Calculated minimum direct gaps across crystals of three elements

Calculations with LDA in FLEUR supply the minimum direct gaps of the 16 crystals of three elements gathered in the following table. Before these calculations, the structures were relaxed with another method, PBE. As for the mean atomic mass, it follows from the formula and involves no calculation.

```
crystal   structure  minimum direct gap (eV)  mean atomic mass (u)
ZrHfO4         Pmmn                      4.1                 55.62
SrHfO3         Imma                      3.9                 62.82
Li5TaO5        C2/m                      3.8                 26.88
YScO3          R-3c                      3.6                 36.37
Cs2IBr       P4/mmm                      3.4                118.16
AlAgO2         R-3m                      2.9                 41.71
Mg2SnO4        Imma                      2.4                 33.05
Ag4Br3Cl      Pm-3m                      2.3                 88.33
LuNbO4        P-4m2                      1.9                 55.31
Mg4Te3Se       P3m1                      1.7                 69.87
Mg2In2O5   P6_3/mmc                      1.5                 39.80
YAlP2          P3m1                      1.5                 44.46
Si3SnC4        Amm2                      1.3                 31.38
ZnSiN2         P3m1                      0.7                 30.37
ZnCdTe2        P3m1                      0.4                108.25
BaPI             Cc                      0.3                 98.40
```

At the top of the range in minimum direct gap stands ZrHfO4 with 4.1 eV, while BaPI, with 0.3 eV, sits at the bottom. Within this set, knowing the minimum direct gap gives no clear indication of the mean atomic mass. On average, the minimum direct gap is 3.0 eV for the 8 crystals that contain oxygen, against 1.4 eV for the rest.